Here you will find 10 crystals with the fcc structure with their Fermi velocity, density of states near the Fermi level and volume per atom, each value calculated using optB88-vdW as implemented in CP2K.

```
crystal,mean Fermi velocity (×10⁵ m/s),DOS within 0.2 eV of the Fermi level (states/eV per atom),volume per atom (Å³)
Zr,5.070,1.47,23.08
Hf,4.532,1.49,22.35
Ta,5.631,1.23,18.70
Al,14.587,0.41,16.64
W,4.650,1.32,16.39
Mo,5.599,1.27,16.16
Pt,4.083,1.89,15.78
Re,7.145,0.89,14.98
Tc,6.831,1.13,14.56
Cu,11.027,0.30,12.20
```

At 1.89 states/eV per atom, Pt tops the table in density of states near the Fermi level, while Cu sits at the bottom with 0.30 states/eV per atom. By and large, the density of states near the Fermi level and the Fermi velocity move in opposite directions here: where the density of states near the Fermi level is higher, the Fermi velocity is usually lower. There are exceptions, Zr among them. Its density of states near the Fermi level (1.47 states/eV per atom) is higher than that of W (1.32 states/eV per atom), while its Fermi velocity (5.070 ×10⁵ m/s) is higher than that of W (4.650 ×10⁵ m/s).